# Volume per atom, longitudinal speed of sound and density computed for crystals of space group P3m1

Listed below are 13 crystals of space group P3m1 with their volume per atom, longitudinal speed of sound and density, as calculated with PET-OMat-S+D3(BJ) in UPET.

| crystal | volume per atom (Å³) | longitudinal speed of sound (km/s) | density (g/cm³) |
|---|---|---|---|
| HgCdTe2 | 34.9 | 2.910 | 6.75 |
| Hg4Te3Se | 33.8 | 2.690 | 7.77 |
| Hg3TeSeS | 30.1 | 2.824 | 7.73 |
| Ga4In4Sb4As3P | 28.3 | 3.996 | 5.43 |
| Mg2TeS | 27.2 | 4.403 | 3.18 |
| Cd2SeS | 26.9 | 3.750 | 5.18 |
| Si6GeSn5 | 26.2 | 4.601 | 4.41 |
| AlGa2In3As6 | 25.7 | 4.385 | 5.17 |
| CdHgS2 | 25.6 | 3.557 | 6.12 |
| Zn6Te2Se3S | 23.9 | 4.132 | 5.30 |
| Al2GaSbP2 | 22.9 | 5.478 | 3.71 |
| MgZn2Cd3S6 | 22.7 | 4.633 | 4.17 |
| NaLi5Sb2 | 19.8 | 4.358 | 3.15 |

Of the crystals listed, Al2GaSbP2 had the highest longitudinal speed of sound, 5.478 km/s, and Hg4Te3Se had the lowest longitudinal speed of sound, 2.690 km/s. A higher longitudinal speed of sound mostly went together with a lower density. Compared with NaLi5Sb2, Si6GeSn5 had a higher longitudinal speed of sound, 4.601 km/s against 4.358 km/s, but a higher density, 4.41 g/cm³ against 3.15 g/cm³, contrary to the tendency. The tendency did not hold for MgZn2Cd3S6 and Mg2TeS either. Of the two, MgZn2Cd3S6 had the higher longitudinal speed of sound (4.633 km/s, against 4.403 km/s for Mg2TeS), and yet the density of MgZn2Cd3S6, 4.17 g/cm³, was higher than the 3.18 g/cm³ of Mg2TeS. Divided into the 4 crystals that contain mercury and the remaining ones, the table gave mean values of longitudinal speed of sound of 2.995 km/s and 4.415 km/s. Although the longitudinal speed of sound of AlGa2In3As6 (4.385 km/s) was close to that of NaLi5Sb2 (4.358 km/s), the density differed markedly between them, 5.17 g/cm³ against 3.15 g/cm³.